### Calculated distance to the site's neighbours, maximum gap near the Fermi level and change in volume per atom for point defects in crystals that contain silicon

The table below lists distance to the site's neighbours, maximum gap near the Fermi level and change in volume per atom for 13 point defects in crystals that contain silicon, all calculated with r2SCAN in VASP.

```
crystal      crystal structure                      defect  mean distance to neighbours (Å)  max. gap near the Fermi level (eV)  change in volume (%)
Mg2Si             antifluorite  Sb-doped, cell of 48 atoms                           2.9045                                0.39                 1.118
Mg2SiGeN4                 P2_1  Bi-doped, cell of 32 atoms                           2.4513                                1.18                 4.197
ZrSiGeSnO8                  Pm                     6.25% N                           2.0004                                1.75                 1.026
TiSiC2                    P3m1  Nb-doped, cell of 36 atoms                           2.0303                                0.71                 0.654
Si13Ge                      Cm                     3.85% P                           2.3370                                0.63                -0.932
SiGeSn2O8                 Immm   P-doped, cell of 24 atoms                           2.3043                                0.77                10.174
ZnCuAgSiTe4                I-4   B-doped, cell of 32 atoms                           2.3254                                0.50                -2.482
SiGe3                       Cm  Ga-doped, cell of 24 atoms                           2.4080                                0.44                 0.167
Si                     diamond                    1.85% Sb                           2.5590                                0.77                 0.946
MgSiO3                    C2/c  Zn-doped, cell of 40 atoms                           2.1144                                5.26                 0.444
Ge2SiN4                  I-42d   V-doped, cell of 28 atoms                           1.8638                                1.26                 2.234
Si5SnC6                   P31m   N-doped, cell of 36 atoms                           1.9510                                2.90                -0.215
Si3Ge                    P-6m2                     1.85% P                           2.3850                                0.46                -0.139
```

The largest distance to the site's neighbours in the table belongs to Sb-doped Mg2Si at 2.9045 Å, and the smallest to V-doped Ge2SiN4 at 1.8638 Å. There is a tendency for distance to the site's neighbours and maximum gap near the Fermi level to move in opposite directions: where the distance to the site's neighbours is larger, the maximum gap near the Fermi level is usually smaller.

Compare Bi-doped Mg2SiGeN4 with B-doped ZnCuAgSiTe4: Bi-doped Mg2SiGeN4 has the larger distance to the site's neighbours, 2.4513 Å against 2.3254 Å, while its maximum gap near the Fermi level of 1.18 eV is larger than the 0.50 eV of B-doped ZnCuAgSiTe4. One more exception concerns Si with 1.85% Sb and Si3Ge with 1.85% P. The distance to the site's neighbours is 2.5590 Å for Si with 1.85% Sb and 2.3850 Å for Si3Ge with 1.85% P, so the distance to the site's neighbours of Si with 1.85% Sb is larger. Even so, Si with 1.85% Sb ends up with a maximum gap near the Fermi level of 0.77 eV, which is larger than the 0.46 eV of Si3Ge with 1.85% P. Mean distance to the site's neighbours: 2.4901 Å for the 3 crystals that contain magnesium, 2.2164 Å for all the others.